Calculations with revPBE in GPAW 26.7.0 have given us the band gap, electron affinity and ionisation energy of 12 films with (110) faces, which are set out in the table below. All calculations start from structures that had previously been relaxed with PBE.

| crystal | crystal structure | film | band gap (eV) | electron affinity (eV) | ionisation energy (eV) |
|---|---|---|---|---|---|
| SiO2(110) | C222_1 | 4.4 Å | 5.890 | 2.046 | 7.94 |
| InAgS2(110) | I-42d | 8.4 Å | 1.237 | 4.511 | 5.75 |
| CdSe(110) | zinc blende | 6.6 Å | 1.526 | 4.042 | 5.57 |
| SrCO3(110) | Pnma | 11.2 Å | 3.475 | 1.966 | 5.44 |
| GaCuS2(110) | I-42d | 5.7 Å | 1.087 | 4.310 | 5.40 |
| GaP(110) | zinc blende | 11.7 Å | 1.281 | 4.007 | 5.29 |
| CdTe(110) | zinc blende | 4.7 Å | 2.229 | 3.037 | 5.27 |
| PbTe(110) | rock salt | 4.6 Å | 1.200 | 3.473 | 4.67 |
| CuBr(110) | zinc blende | 12.1 Å | 1.576 | 3.019 | 4.60 |
| SiGeSn2(110) | C2/m | 12.2 Å, H-capped | 0.878 | 3.689 | 4.57 |
| GaSb(110) | – | 9 Å, Sb at the surface | 0.635 | 3.680 | 4.32 |
| TiPtSi(110) | half-Heusler | 10.4 Å | 0.160 | 3.899 | 4.06 |

The largest band gap in the table belongs to SiO2(110) (5.890 eV), and the smallest to TiPtSi(110) (0.160 eV). There is a general tendency for the ionisation energy to be higher where the band gap is larger, even if not every crystal follows it. This tendency does not hold everywhere. CdTe(110) has a larger band gap than InAgS2(110) (2.229 eV against 1.237 eV), yet its ionisation energy of 5.27 eV is lower than the 5.75 eV of InAgS2(110).